**A comparison of volumes per atom across crystals of space group I-4m2 that contain oxygen**

The following table lists 11 crystals of space group I-4m2 that contain oxygen together with their volumes per atom, values that were obtained from PBE+U calculations carried out in VASP. The mean atomic mass listed in the table is not a result of the calculations but follows directly from the chemical formula.

```
crystal     mean atomic mass (u)  volume per atom (Å³)
YV2BiO8                     44.0                 14.32
GdYV2O8                     39.7                 14.03
ZrTiO4                      33.8                 13.28
Ba4Co6WO16                  49.7                 17.93
Ho2VPO8                     45.0                 12.90
MnAl4FeO8                   24.8                 10.11
Fe5HgO8                     43.4                 12.00
MnZnCr4O8                   32.6                 11.10
Co4SO7                      31.6                 11.47
LaV2BiO8                    48.1                 15.26
Cr4FePbO8                   42.8                 12.20
```

The largest volume per atom in the table is found for Ba4Co6WO16, namely 17.93 Å³, and the smallest for MnAl4FeO8, namely 10.11 Å³. Looking across the table, the mean atomic mass is mostly higher where the volume per atom is larger, even if this does not hold for every pair of crystals.

The comparison between ZrTiO4 and Fe5HgO8 does not fit this picture. The volume per atom of ZrTiO4 is 13.28 Å³, larger than the 12.00 Å³ of Fe5HgO8, but the mean atomic mass of ZrTiO4 is lower, at 33.8 u compared with 43.4 u. Likewise, GdYV2O8 has a larger volume per atom than Ho2VPO8, with 14.03 Å³ as opposed to 12.90 Å³, but its mean atomic mass is lower: 39.7 u for GdYV2O8 and 45.0 u for Ho2VPO8. Averaging the volume per atom separately gives 11.44 Å³ for the 3 crystals that contain iron and 13.79 Å³ for the rest of the table.

It should be kept in mind that such calculations do not establish whether every one of these crystals can be synthesised, and some are known only as hypothetical structures.